**Results for point defects in crystals that contain phosphorus: maximum gap near the Fermi level and substitution energy**

So far I have finished 9 point defects in crystals that contain phosphorus. The table shows their maximum gap near the Fermi level and substitution energy, all calculated with r2SCAN+rVV10 in the unnamed plane-wave code.

| crystal | crystal structure | defect | max. gap near the Fermi level (eV) | substitution energy (eV) |
|---|---|---|---|---|
| AlInB2P4 | Amm2 | Si-doped, cell of 32 atoms | 0.39 | 1.51 |
| ZrP2S6 | P4_2/m | C-doped, cell of 36 atoms | 1.75 | 2.74 |
| BaCuSi2P3 | P2_1/m | Pb-doped, cell of 28 atoms | 0.57 | 1.68 |
| GaP | wurtzite | Ti-doped, cell of 36 atoms | 0.80 | 0.49 |
| AlIn3P4 | P-42m | Pb-doped, −2.4% biaxial strain in the (001) plane, cell of 32 atoms | 0.83 | 2.68 |
| Ga3InP4 | Amm2 | Cd-doped, cell of 32 atoms | 1.29 | 1.21 |
| RuP2 | Pnnm | Rh-doped, cell of 24 atoms | 0.30 | 0.26 |
| CdGeP2 | I-42d | As-doped, cell of 32 atoms | 0.73 | 1.54 |
| Cu3PSe4 | Pmn2_1 | Sn-doped, cell of 32 atoms | 0.23 | -0.83 |

Among these results, Sn-doped Cu3PSe4 has the lowest substitution energy (-0.83 eV) and C-doped ZrP2S6 the highest substitution energy (2.74 eV). I see a general tendency for a larger maximum gap near the Fermi level to go with a higher substitution energy. The trend does not hold for Cd-doped Ga3InP4 and Pb-doped BaCuSi2P3. Although the maximum gap near the Fermi level of Cd-doped Ga3InP4 is larger (1.29 eV compared with 0.57 eV), its substitution energy of 1.21 eV is lower than the 1.68 eV of Pb-doped BaCuSi2P3. I also found Ti-doped GaP and Si-doped AlInB2P4 to go against the trend. The maximum gap near the Fermi level of Ti-doped GaP is larger, at 0.80 eV compared with 0.39 eV for Si-doped AlInB2P4, but its substitution energy is lower, at 0.49 eV against 1.51 eV. I treat the defects as neutral, with energies for atoms exchanged with the pure elements.